## Crystals that contain rhenium and their calculated formation energy, density and mean nearest-neighbour distance

For 14 crystals that contain rhenium, the formation energy, density and mean nearest-neighbour distance were calculated with PET-OMAD-S, using UPET, and are collected in the table that follows.

```json
[
  {"crystal": "MgReAs2", "structure": "R3m", "formation energy (eV/atom)": 0.3677, "density (g/cm³)": 6.4, "mean nearest-neighbour distance (Å)": 2.42},
  {"crystal": "CuRe", "structure": "P4/mmm", "formation energy (eV/atom)": 0.3606, "density (g/cm³)": 15.8, "mean nearest-neighbour distance (Å)": 2.55},
  {"crystal": "Ga2Re", "structure": "P6_3/mmc", "formation energy (eV/atom)": 0.2878, "density (g/cm³)": 11.4, "mean nearest-neighbour distance (Å)": 2.49},
  {"crystal": "GaRe3", "structure": "Pm-3n", "formation energy (eV/atom)": 0.2199, "density (g/cm³)": 18.2, "mean nearest-neighbour distance (Å)": 2.50},
  {"crystal": "Re3W", "structure": "Pmma", "formation energy (eV/atom)": 0.2165, "density (g/cm³)": 20.6, "mean nearest-neighbour distance (Å)": 2.62},
  {"crystal": "NbRe5", "structure": "Cmmm", "formation energy (eV/atom)": 0.1394, "density (g/cm³)": 18.8, "mean nearest-neighbour distance (Å)": 2.67},
  {"crystal": "Re3Mo", "structure": "P-6m2", "formation energy (eV/atom)": 0.1039, "density (g/cm³)": 18.4, "mean nearest-neighbour distance (Å)": 2.73},
  {"crystal": "ReP2", "structure": "P6_3/mmc", "formation energy (eV/atom)": 0.1004, "density (g/cm³)": 9.0, "mean nearest-neighbour distance (Å)": 2.38},
  {"crystal": "Os7Re", "structure": "P-6m2", "formation energy (eV/atom)": -0.0298, "density (g/cm³)": 22.6, "mean nearest-neighbour distance (Å)": 2.67},
  {"crystal": "TiTaRe2", "structure": "Pmmm", "formation energy (eV/atom)": -0.2494, "density (g/cm³)": 16.3, "mean nearest-neighbour distance (Å)": 2.68},
  {"crystal": "TiRe", "structure": "Cmmm", "formation energy (eV/atom)": -0.3316, "density (g/cm³)": 13.2, "mean nearest-neighbour distance (Å)": 2.62},
  {"crystal": "ReWP2", "structure": "Pmm2", "formation energy (eV/atom)": -0.3465, "density (g/cm³)": 12.7, "mean nearest-neighbour distance (Å)": 2.43},
  {"crystal": "VRe", "structure": "CsCl type", "formation energy (eV/atom)": -0.3593, "density (g/cm³)": 14.5, "mean nearest-neighbour distance (Å)": 2.60},
  {"crystal": "ReP3", "structure": "Pnma", "formation energy (eV/atom)": -0.4005, "density (g/cm³)": 7.6, "mean nearest-neighbour distance (Å)": 2.25}
]
```

Among these crystals, Re3Mo has the largest mean nearest-neighbour distance and ReP3 the smallest. A higher density is generally accompanied by a larger mean nearest-neighbour distance in this table. One exception is GaRe3. Its density of 18.2 g/cm³ exceeds the 13.2 g/cm³ of TiRe, while its mean nearest-neighbour distance, at 2.50 Å, is smaller than that of TiRe, at 2.62 Å.